A look at longitudinal speed of sound, minimum optical phonon frequency and volume per atom across crystals of two elements

This table lists longitudinal speed of sound, minimum optical phonon frequency and volume per atom for 14 crystals of two elements, all calculated with r2SCAN in the unnamed plane-wave code.

| crystal | structure | longitudinal speed of sound (km/s) | min. optical phonon at Γ (cm⁻¹) | volume per atom (Å³) |
|---|---|---|---|---|
| LiAl3 | Cu3Au type | 7.6 | 225 | 16.0 |
| Si3N4 | P6_3/m | 11.6 | 185 | 10.4 |
| ReGe2 | I4/mmm | 5.0 | 152 | 14.8 |
| LuNi2 | cubic Laves | 4.4 | 117 | 14.3 |
| Nb3W | P4/mmm | 4.7 | 108 | 17.4 |
| GeTe | R3m | 3.3 | 106 | 28.0 |
| LiGa2 | fluorite | 3.3 | 105 | 17.1 |
| AuRu | WC type | 4.4 | 95 | 15.5 |
| Mg3Bi2 | P-3m1 | 3.3 | 57 | 27.9 |
| AlIn | R-3m | 3.3 | 52 | 21.3 |
| AgMo3 | Cmmm | 5.3 | 31 | 16.0 |
| IrGe | C2/m | 4.9 | -73 | 16.0 |
| WO3 | P6/mmm | 7.5 | -311 | 14.9 |
| MoO3 | ReO3 type | 9.5 | -460 | 13.6 |

As far as this table goes, volume per atom and minimum optical phonon frequency look unrelated. LiAl3 has the highest minimum optical phonon frequency here, 225 cm⁻¹. At the other end is MoO3, with -460 cm⁻¹. In this table, a negative phonon frequency is how an imaginary frequency gets written down. If you see one, the structure isn't stable in this form.